Listed are 19 point defects in crystals that contain yttrium and their maximum gap near the Fermi level and defect formation energy. The calculations used PBEsol and were carried out in Quantum ESPRESSO.

```json
[
  {"crystal": "Y2ScInN4", "crystal structure": "R3m", "defect": "Sc-on-In antisite, cell of 32 atoms", "max. gap near the Fermi level (eV)": 0.649, "defect formation energy (eV)": -4.1},
  {"crystal": "CsYO2", "crystal structure": "P6_3/mmc", "defect": "O interstitial, cell of 33 atoms", "max. gap near the Fermi level (eV)": 2.825, "defect formation energy (eV)": 0.6},
  {"crystal": "YSc2AlO6", "crystal structure": "Cm", "defect": "Y-on-Sc antisite (site 1 of 2), cell of 30 atoms", "max. gap near the Fermi level (eV)": 3.827, "defect formation energy (eV)": 0.5},
  {"crystal": "YTaO4", "crystal structure": "P2/c", "defect": "H interstitial, cell of 25 atoms", "max. gap near the Fermi level (eV)": 3.910, "defect formation energy (eV)": 2.1},
  {"crystal": "YSc2N3", "crystal structure": "P2/m", "defect": "N vacancy (site 3 of 4), cell of 23 atoms", "max. gap near the Fermi level (eV)": 0.336, "defect formation energy (eV)": 3.5},
  {"crystal": "YGaN2", "crystal structure": "P-4m2", "defect": "Ga vacancy, cell of 31 atoms", "max. gap near the Fermi level (eV)": 0.997, "defect formation energy (eV)": 5.9},
  {"crystal": "YAl4GaN6", "crystal structure": "Cm", "defect": "Ga-on-Al antisite (site 4 of 4), cell of 36 atoms", "max. gap near the Fermi level (eV)": 2.640, "defect formation energy (eV)": 1.8},
  {"crystal": "Y2ScGaN4", "crystal structure": "R3m", "defect": "Y vacancy (site 2 of 2), cell of 31 atoms", "max. gap near the Fermi level (eV)": 0.826, "defect formation energy (eV)": 8.4},
  {"crystal": "YAlO3", "crystal structure": "Imma", "defect": "Al-on-Y antisite, cell of 40 atoms", "max. gap near the Fermi level (eV)": 4.311, "defect formation energy (eV)": 3.6},
  {"crystal": "YAl2InN4", "crystal structure": "P3m1", "defect": "Y-on-In antisite, +3% biaxial strain in the (0001) plane, cell of 32 atoms", "max. gap near the Fermi level (eV)": 1.553, "defect formation energy (eV)": -2.9},
  {"crystal": "LiYS2", "crystal structure": "R-3m", "defect": "Cu interstitial, cell of 29 atoms", "max. gap near the Fermi level (eV)": 1.560, "defect formation energy (eV)": 1.3},
  {"crystal": "YScAl4N6", "crystal structure": "Cm", "defect": "Al vacancy (site 2 of 2), cell of 35 atoms", "max. gap near the Fermi level (eV)": 2.066, "defect formation energy (eV)": 9.2},
  {"crystal": "YScTa2O8", "crystal structure": "P2", "defect": "H interstitial, cell of 25 atoms", "max. gap near the Fermi level (eV)": 3.470, "defect formation energy (eV)": 1.7},
  {"crystal": "Y2GaN3", "crystal structure": "P3m1", "defect": "Y-on-Ga antisite (site 2 of 2), cell of 36 atoms", "max. gap near the Fermi level (eV)": 0.999, "defect formation energy (eV)": -3.7},
  {"crystal": "NaLiY2O4", "crystal structure": "P2_1", "defect": "Na-on-Y antisite (site 2 of 2), cell of 32 atoms", "max. gap near the Fermi level (eV)": 4.296, "defect formation energy (eV)": 9.0},
  {"crystal": "Y2ScAlN4", "crystal structure": "P2/m", "defect": "N vacancy (next to 1 Al, 2 Sc and 3 Y), cell of 31 atoms", "max. gap near the Fermi level (eV)": 0.569, "defect formation energy (eV)": 3.4},
  {"crystal": "Y2O3", "crystal structure": "P-3m1", "defect": "Y interstitial, cell of 31 atoms", "max. gap near the Fermi level (eV)": 3.260, "defect formation energy (eV)": 5.4},
  {"crystal": "LaYO3", "crystal structure": "P3m1", "defect": "O vacancy (4-fold site), cell of 29 atoms", "max. gap near the Fermi level (eV)": 3.094, "defect formation energy (eV)": 6.7},
  {"crystal": "YNbGe2O8", "crystal structure": "I-4", "defect": "O interstitial, cell of 25 atoms", "max. gap near the Fermi level (eV)": 2.642, "defect formation energy (eV)": 1.6}
]
```

At one end of the maximum gap near the Fermi level column stands the Al-on-Y antisite in YAlO3 with 4.311 eV. At the other end stands the N vacancy in YSc2N3 with 0.336 eV. The maximum gap near the Fermi level and the defect formation energy show no clear relation in this table. Splitting the table helps here. The 9 crystals that contain oxygen have a mean maximum gap near the Fermi level of 3.515 eV, the others one of 1.220 eV. The maximum gap near the Fermi level alone does not settle the defect formation energy. The Ga vacancy in YGaN2 and the Y-on-Ga antisite in Y2GaN3 are close in maximum gap near the Fermi level (0.997 eV, 0.999 eV) yet differ clearly in defect formation energy (5.9 eV, −3.7 eV). The defects are neutral. Their energies are for atoms exchanged with the pure elements.